**Results on minimum direct gaps for crystals of space group Pm that contain arsenic**

For 11 crystals of space group Pm that contain arsenic, the minimum direct gaps have been calculated with HSE06@PBE, using GPAW. The results are collected in the table below. The geometries were not relaxed in the present calculations. They had been relaxed earlier with PBEsol. The mean atomic mass is given by the composition and is therefore independent of the calculations reported here.

```
crystal,mean atomic mass (u),minimum direct gap (eV)
Mg4CdHgAs4,71,0.6
Ga3AlAs4,67,1.4
Al5GaSb3As3,66,1.2
AlInAsP,62,1.8
Ga6SbAsP4,62,1.2
AlGa2As2P,58,2.0
Mg4ZnCdAs4,57,1.1
Al3InAs3P,56,2.0
Al3GaAs3P,51,2.0
AlGaAsP,51,2.1
TaNbAs2O8,46,3.4
```

The table shows a tendency for the mean atomic mass to decrease as the minimum direct gap increases, though not without exceptions. Ga3AlAs4 and Mg4ZnCdAs4 form an exception: the larger minimum direct gap belongs to Ga3AlAs4 (1.4 eV, compared with 1.1 eV), whereas its mean atomic mass (67 u) is higher than that of Mg4ZnCdAs4 (57 u). The largest minimum direct gap in the table belongs to TaNbAs2O8 (3.4 eV), the smallest to Mg4CdHgAs4 (0.6 eV).